The values in the table are computed ones: the volume per atom and density of 13 crystals that contain sodium, from SevenNet-0 runs in SevenNet 0.13.0. The mean atomic mass is not a calculated property here. It is taken straight from the composition given by the formula.

```
crystal              volume per atom (Å³)  density (g/cm³)  mean atomic mass (u)
NaLiAl2O4 (C2/m)                    9.151            3.354                  18.5
NaLiSc2O4 (C2/m)                   11.343            3.364                  23.0
Na2TaNbO6 (Pmm2)                   12.877            5.362                  41.6
NaLaSn2O6 (Imm2)                   13.316            6.177                  49.5
NaCaO2 (P4/mmm)                    13.969            2.825                  23.8
Na4PtO4 (I4/m)                     14.392            4.500                  39.0
BaNaSnBiO6 (F-43m)                 14.850            6.530                  58.4
Na2PdC2 (P-3m1)                    18.383            3.187                  35.3
NaSbSeO (R3m)                      19.686            5.055                  59.9
NaAlSi (P4/nmm)                    21.255            2.033                  26.0
NaYS2 (R-3m)                       23.050            3.170                  44.0
NaBiS2 (R-3m)                      24.440            5.029                  74.0
Cs2NaAuCl6 (I4/mmm)                33.009            3.514                  69.8
```

- In the volume per atom column the two ends are Cs2NaAuCl6 and NaLiAl2O4: Cs2NaAuCl6 has the largest volume per atom with 33.009 Å³, and NaLiAl2O4 the smallest volume per atom with 9.151 Å³.
- Crystals with a higher mean atomic mass tend to have a larger volume per atom as well, though this is not a strict rule.
- Compare NaLaSn2O6 with NaAlSi. Although NaLaSn2O6 has a higher mean atomic mass (49.5 u versus 26.0 u), its volume per atom is smaller (13.316 Å³ versus 21.255 Å³).